The following table collects volume per atom and density for 11 crystals of space group P6_3mc. These are calculated values, obtained with r2SCAN using VASP. The mean atomic mass in the table is not a result of the calculations. It follows directly from the formula.

```
crystal  volume per atom (Å³)  mean atomic mass (u)  density (g/cm³)
H4NF                    10.01                     6              1.0
MgS                     22.59                    28              2.1
C                        9.07                    12              2.2
MgO                     11.80                    20              2.8
SiC                     10.32                    20              3.2
AlN                     10.40                    20              3.3
MgTe                    33.72                    76              3.7
ZnS                     19.57                    49              4.1
CdSe                    28.96                    96              5.5
ZnO                     11.86                    41              5.7
GaN                     11.43                    42              6.1
```

Crystals with a larger volume per atom tend to have a higher mean atomic mass as well. We should not read too much into this tendency. For MgS the volume per atom is 22.59 Å³ and for GaN it is 11.43 Å³, so MgS has the larger volume per atom. Its mean atomic mass, however, is lower, at 28 u against 42 u. Among the crystals in the table, MgTe has the largest volume per atom (33.72 Å³), and C has the smallest volume per atom (9.07 Å³). The 3 crystals that contain magnesium have a mean volume per atom of 22.70 Å³, while the others average 13.95 Å³.